## Computed effective hole mass and bulk modulus of crystals that contain lithium

Here 9 crystals that contain lithium appear with their effective hole mass and bulk modulus, each computed with PBE+D3 using SIESTA.

```
crystal     structure  hole mass (mₑ)  bulk modulus (GPa)
LiGaTe2         I-42d            0.33                35.0
Li2Ag2TeSe       P4mm            0.34                36.7
LiInTe2         I-42d            0.35                32.3
Li4AsH         I4_1/a            0.94                32.4
KLi3Br4         Pm-3m            0.98                23.6
Li4PH          I4_1/a            1.18                33.9
K3LiBr4         Pm-3m            1.25                16.8
LiAuO          I4/mmm            1.87                80.5
LiBiO3            R-3            3.27                70.4
```

Knowing the bulk modulus tells us little about the effective hole mass here. LiAuO has the highest bulk modulus in the table, 80.5 GPa, and K3LiBr4 the lowest, 16.8 GPa.